## Calculated minimum direct gap, formation energy, density and mean nearest-neighbour distance for crystals that contain germanium

Below are the minimum direct gap, formation energy, density and mean nearest-neighbour distance of 10 crystals that contain germanium, all calculated with LDA using CP2K. These results say nothing about whether every crystal here can be made. Some are known only from calculations.

```
crystal     structure  minimum direct gap (eV)  formation energy (eV/atom)  density (g/cm³)  mean nearest-neighbour distance (Å)
YGeSb3Te7        P3m1                      0.3                     −0.3809              6.4                                2.974
SiGeSn             Cm                      0.5                      0.0713              5.0                                2.427
SiGe7           P-43m                      0.6                      0.0053              5.2                                2.397
Si4GeSn          P3m1                      0.3                      0.0923              3.8                                2.374
Zn2SiGeAs4         Pc                      0.7                     −0.1421              5.2                                2.370
Si3Ge2           Imm2                      0.4                      0.0137              3.7                                2.359
Si5Ge            C2/m                      0.6                      0.0175              3.0                                2.333
SiGeO4         Pmn2_1                      3.3                     −2.5021              5.5                                1.796
Ga2SiGeO7          Cm                      3.4                     −2.2901              5.1                                1.714
CdGeH2O4           Pm                      1.7                     −1.5562              6.0                                1.399
```

- At the top of the density range is YGeSb3Te7 with 6.4 g/cm³, and at the bottom is Si5Ge with 3.0 g/cm³.
- The formation energy and the density tend to move in opposite directions in this set.
- Against this trend, YGeSb3Te7 has a density of 6.4 g/cm³, which is higher than the 5.5 g/cm³ of SiGeO4, although its formation energy of −0.3809 eV/atom is higher than the −2.5021 eV/atom of SiGeO4.
- Crystals that contain oxygen (3 of them) average 5.5 g/cm³ in density, while the others average 4.6 g/cm³.